## Overview of volume per atom, density and formation energy for crystals that contain silicon

You'll find 15 crystals that contain silicon listed below together with their volume per atom, density and formation energy, each calculated with PBEsol using VASP 6.6.1.

```json
[
  {"crystal": "Si6O (P-31c)", "volume per atom (Å³)": 13.018, "density (g/cm³)": 3.36, "formation energy (eV/atom)": 0.075},
  {"crystal": "Ni3Ru2Si10 (Immm)", "volume per atom (Å³)": 13.664, "density (g/cm³)": 5.34, "formation energy (eV/atom)": -0.457},
  {"crystal": "Cu3Si (I4/mmm)", "volume per atom (Å³)": 11.535, "density (g/cm³)": 7.87, "formation energy (eV/atom)": -0.097},
  {"crystal": "AlCo4Si3Ge4 (I-42m)", "volume per atom (Å³)": 13.668, "density (g/cm³)": 6.45, "formation energy (eV/atom)": -0.358},
  {"crystal": "Si4GeSn (C222)", "volume per atom (Å³)": 22.572, "density (g/cm³)": 3.72, "formation energy (eV/atom)": 0.086},
  {"crystal": "PtIrSi2 (Pmn2_1)", "volume per atom (Å³)": 14.465, "density (g/cm³)": 12.73, "formation energy (eV/atom)": -0.794},
  {"crystal": "Si4GeSn2C5 (Cm)", "volume per atom (Å³)": 13.425, "density (g/cm³)": 4.97, "formation energy (eV/atom)": 0.378},
  {"crystal": "Ti3W2MoSi3 (I4mm)", "volume per atom (Å³)": 14.670, "density (g/cm³)": 8.70, "formation energy (eV/atom)": -0.293},
  {"crystal": "Cd2SiGeN4 (P3m1)", "volume per atom (Å³)": 12.746, "density (g/cm³)": 6.21, "formation energy (eV/atom)": 0.011},
  {"crystal": "Pt4SiGe (I4_1/amd)", "volume per atom (Å³)": 15.844, "density (g/cm³)": 15.39, "formation energy (eV/atom)": -0.570},
  {"crystal": "Mg3Ni4Si3 (Pm)", "volume per atom (Å³)": 13.988, "density (g/cm³)": 4.65, "formation energy (eV/atom)": -0.426},
  {"crystal": "CoNi2PtSi4 (P2_1/m)", "volume per atom (Å³)": 12.555, "density (g/cm³)": 8.00, "formation energy (eV/atom)": -0.640},
  {"crystal": "TaNi2Si2 (I4/mmm)", "volume per atom (Å³)": 12.596, "density (g/cm³)": 9.35, "formation energy (eV/atom)": -0.577},
  {"crystal": "Co4SiGe (Pmc2_1)", "volume per atom (Å³)": 10.669, "density (g/cm³)": 8.73, "formation energy (eV/atom)": -0.375},
  {"crystal": "PrMnCoSi2 (I-4m2)", "volume per atom (Å³)": 14.780, "density (g/cm³)": 6.99, "formation energy (eV/atom)": -0.637}
]
```

The density and the volume per atom seem to vary quite independently of each other in these crystals. To get the density, divide the mean atomic mass by the volume per atom. Using u and Å³, the conversion factor to g/cm³ is 1.6605. Si4GeSn has the largest volume per atom in the table, at 22.572 Å³, and Co4SiGe the smallest, at 10.669 Å³.